Listed below are the band gap, electron affinity and ionisation energy of 11 films that contain barium. All values were calculated at the PBE0@PBE level, with GPAW 26.7.0 used throughout. The calculations were based on structures relaxed in advance with r2SCAN.

| crystal | crystal structure | film | band gap (eV) | electron affinity (eV) | ionisation energy (eV) |
|---|---|---|---|---|---|
| BaCl2(001) | Pnma | 4.7 Å | 7.82 | 1.3 | 9.162 |
| BaMgC2O6(11-20) | R-3m | 5.0 Å | 6.52 | 1.7 | 8.249 |
| BaBr2(001) | Pnma | 9.9 Å | 6.43 | 1.4 | 7.804 |
| BaZrO3(100) | I4/mcm | 11.9 Å | 6.06 | 1.4 | 7.442 |
| BaClF(100) | P4/nmm | 10.9 Å | 6.78 | 0.6 | 7.429 |
| Ba2YTaO6(110) | Fm-3m | 8.9 Å | 4.45 | 2.4 | 6.861 |
| BaSe(001) | rock salt | 6.7 Å | 3.75 | 1.4 | 5.180 |
| BaCd2P2(10-11) | P-3m1 | 10.3 Å | 2.22 | 2.1 | 4.354 |
| BaCdAsF(100) | P4/nmm | 6.6 Å | 1.97 | 2.3 | 4.269 |
| Ba2TlPCl2(11-20) | P-6m2 | 8.9 Å | 1.89 | 1.7 | 3.590 |
| Ba2Li2CS(11-20) | P-6m2 | 8.3 Å | 1.00 | 1.9 | 2.933 |

A higher ionisation energy is, in most cases, accompanied by a larger band gap. BaBr2(001) goes against this: its ionisation energy is higher than that of BaClF(100) (7.804 eV against 7.429 eV), yet its band gap is smaller (6.43 eV against 6.78 eV). The extremes of the band gap are given by BaCl2(001) with 7.82 eV at the upper end and by Ba2Li2CS(11-20) with 1.00 eV at the lower end.